# Point defects in crystals that contain iron: density of states near the Fermi level and maximum atomic spin moment

This table records the density of states near the Fermi level and maximum atomic spin moment calculated for 12 point defects in crystals that contain iron. FLEUR was used with PBE throughout. Before these calculations, all structures had been relaxed with PBEsol.

| crystal | crystal structure | defect | DOS within 0.4 eV of the Fermi level (states/eV per atom) | max. spin moment of an atom (μB) |
|---|---|---|---|---|
| BaFe2PbO6 | P4/mmm | 16.7% F | 0.31 | 2.828 |
| FeB4 | Pnnm | 12.5% P | 0.37 | 0.602 |
| Fe2AsCl | – | 25% Te, sheet | 0.59 | 2.234 |
| MnFeNi6 | P4/mmm | 16.7% Li, −2% biaxial strain in the (001) plane | 0.77 | 3.320 |
| MnFe2Ni6Pt3 | Pmm2 | 16.7% Li | 0.78 | 3.431 |
| Fe5Co4Pt | P4/mmm | 25% Ni | 0.87 | 2.824 |
| FeSe | NiAs type | 25% As | 1.00 | 1.517 |
| Mn3Fe3Si2 | P-6m2 | 25% Ga | 1.03 | 1.535 |
| TaFe2 | P6_3/mmc | 12.5% Zn | 1.05 | 1.396 |
| FeCo5 | P-6m2 | 20% Al | 1.07 | 2.331 |
| FeCo7 | P4/mmm | 3.57% Au | 1.11 | 2.587 |
| LaFeNi4 | P-6m2 | 12.5% Co | 1.13 | 2.539 |

Sorting the crystals by density of states near the Fermi level did not bring the maximum atomic spin moments into any clear order. The maximum atomic spin moment ranged from 0.602 μB for FeB4 with 12.5% P to 3.431 μB for MnFe2Ni6Pt3 with 16.7% Li. Averaged over the 3 crystals that contain nickel, the maximum atomic spin moment was 3.097 μB. For the rest it was 1.984 μB.